# Data brief: minimum direct gap, electron affinity and mean nearest-neighbour distance of films with (110) faces that contain chlorine

The table lists minimum direct gap, electron affinity and mean nearest-neighbour distance for 12 films with (110) faces that contain chlorine. All values were calculated with PBEsol in VASP.

```json
[
  {"crystal": "K2PtCl6(110)", "crystal structure": "Fm-3m", "film": "6.9 Å", "minimum direct gap (eV)": 2.07, "electron affinity (eV)": 4.86, "mean nearest-neighbour distance (Å)": 2.5087},
  {"crystal": "Cs2SnCl6(110)", "crystal structure": "Fm-3m", "film": "14.6 Å", "minimum direct gap (eV)": 2.64, "electron affinity (eV)": 4.53, "mean nearest-neighbour distance (Å)": 2.6959},
  {"crystal": "Cs2TiBr2Cl4(110)", "crystal structure": "Imm2", "film": "12.0 Å", "minimum direct gap (eV)": 1.81, "electron affinity (eV)": 4.37, "mean nearest-neighbour distance (Å)": 2.6492},
  {"crystal": "ZnCl2(110)", "crystal structure": "I-42d", "film": "5.8 Å", "minimum direct gap (eV)": 4.31, "electron affinity (eV)": 3.00, "mean nearest-neighbour distance (Å)": 2.2413},
  {"crystal": "CaBrCl(110)", "crystal structure": "P2/m", "film": "14.2 Å", "minimum direct gap (eV)": 4.53, "electron affinity (eV)": 2.42, "mean nearest-neighbour distance (Å)": 2.7248},
  {"crystal": "KNaCl2(110)", "crystal structure": "–", "film": "9 Å, Na at the surface", "minimum direct gap (eV)": 4.13, "electron affinity (eV)": 2.19, "mean nearest-neighbour distance (Å)": 2.8392},
  {"crystal": "CsTlICl(110)", "crystal structure": "P4mm", "film": "10.3 Å", "minimum direct gap (eV)": 2.74, "electron affinity (eV)": 2.15, "mean nearest-neighbour distance (Å)": 3.1329},
  {"crystal": "NaCl(110)", "crystal structure": "rock salt", "film": "5.9 Å", "minimum direct gap (eV)": 4.10, "electron affinity (eV)": 1.96, "mean nearest-neighbour distance (Å)": 2.7521},
  {"crystal": "RbK2Cl3(110)", "crystal structure": "I4/mmm", "film": "6.3 Å", "minimum direct gap (eV)": 4.89, "electron affinity (eV)": 1.24, "mean nearest-neighbour distance (Å)": 3.1065},
  {"crystal": "RbCl(110)", "crystal structure": "CsCl type", "film": "16.5 Å", "minimum direct gap (eV)": 4.36, "electron affinity (eV)": 1.14, "mean nearest-neighbour distance (Å)": 3.3425},
  {"crystal": "CsCl(110)", "crystal structure": "CsCl type", "film": "17.3 Å", "minimum direct gap (eV)": 4.51, "electron affinity (eV)": 0.93, "mean nearest-neighbour distance (Å)": 3.4931},
  {"crystal": "CsKCl2(110)", "crystal structure": "–", "film": "9 Å, Cs at the surface", "minimum direct gap (eV)": 4.00, "electron affinity (eV)": 0.87, "mean nearest-neighbour distance (Å)": 3.0990}
]
```

The mean nearest-neighbour distance spans from 2.2413 Å for ZnCl2(110) to 3.4931 Å for CsCl(110). The mean nearest-neighbour distance and the electron affinity tend to move in opposite directions. Crystals with a larger mean nearest-neighbour distance mostly have a smaller electron affinity. Cs2SnCl6(110) and ZnCl2(110) form an exception. Cs2SnCl6(110) has a larger mean nearest-neighbour distance (2.6959 Å against 2.2413 Å). Its electron affinity is larger all the same (4.53 eV against 3.00 eV). CsTlICl(110) and CsKCl2(110) form another exception. CsTlICl(110) has the larger mean nearest-neighbour distance, at 3.1329 Å against 3.0990 Å. Yet its electron affinity is larger, at 2.15 eV against 0.87 eV. Compare Cs2SnCl6(110) and CaBrCl(110). Their mean nearest-neighbour distances are 2.6959 Å and 2.7248 Å, nearly equal. Their electron affinities are 4.53 eV and 2.42 eV, clearly apart.